We calculated the density of states near the Fermi level, formation energy and lattice parameter a of 7 crystals of space group P3m1 that contain carbon with RPBE in VASP 6.6.1. The table gives the values.

```
crystal  DOS within 0.2 eV of the Fermi level (states/eV per atom)  formation energy (eV/atom)  a (Å)
TiTaC                                                        1.002                       −0.62   3.10
Ta3VC2                                                       0.331                       −0.58   3.10
TaNbC                                                        0.284                       −0.58   3.15
TaVC                                                         0.384                       −0.53   3.04
Ta3MoC2                                                      0.316                       −0.53   3.13
Ta3WC2                                                       0.311                       −0.51   3.13
TaWC                                                         0.340                       −0.36   3.11
```

A larger lattice parameter a tended to go with a lower density of states near the Fermi level in this set. Against this tendency, TiTaC had a larger lattice parameter a than TaVC (3.10 Å against 3.04 Å) but a density of states near the Fermi level that was higher (1.002 states/eV per atom against 0.384 states/eV per atom). In this set, the lattice parameter a was largest for TaNbC, with 3.15 Å, and smallest for TaVC, with 3.04 Å.